Crystals of space group R-3m: mean nearest-neighbour distance, net spin moment per atom and Fermi velocity

Each row gives mean nearest-neighbour distance, net spin moment per atom and Fermi velocity for one of 14 crystals of space group R-3m. The values come from PBEsol calculations in VASP 6.6.1.

| crystal | mean nearest-neighbour distance (Å) | net moment per atom (μB) | mean Fermi velocity (×10⁵ m/s) |
|---|---|---|---|
| KNdTe2 | 3.2337 | 0.8 | 0.529 |
| RbSmTe2 | 3.2615 | 1.3 | 0.652 |
| Fe2PBr | 2.3216 | 0.5 | 1.476 |
| Gd2TeSe | 2.9250 | 0.0 | 2.061 |
| ZrCoN2 | 2.1249 | 0.2 | 2.834 |
| GdScTe2 | 2.9550 | 1.7 | 3.002 |
| Mn2PF | 2.3390 | 1.8 | 3.074 |
| CoAu | 2.6739 | 0.9 | 3.089 |
| TaCrC2 | 2.1155 | 0.4 | 3.544 |
| Fe3Co | 2.4230 | 2.2 | 3.812 |
| CoCu2Ag | 2.5202 | 0.4 | 4.151 |
| CoW | 2.6213 | 0.2 | 4.247 |
| FePt3 | 2.6332 | 0.9 | 4.398 |
| GdGa | 3.0131 | 3.6 | 4.697 |

GdGa has the highest Fermi velocity in the table, at 4.697 ×10⁵ m/s. KNdTe2 has the lowest, at 0.529 ×10⁵ m/s. In this table the Fermi velocity and the net spin moment per atom show no clear relation. Of the crystals listed, 4 contain tellurium. Their mean Fermi velocity is 1.561 ×10⁵ m/s, against 3.532 ×10⁵ m/s for the others.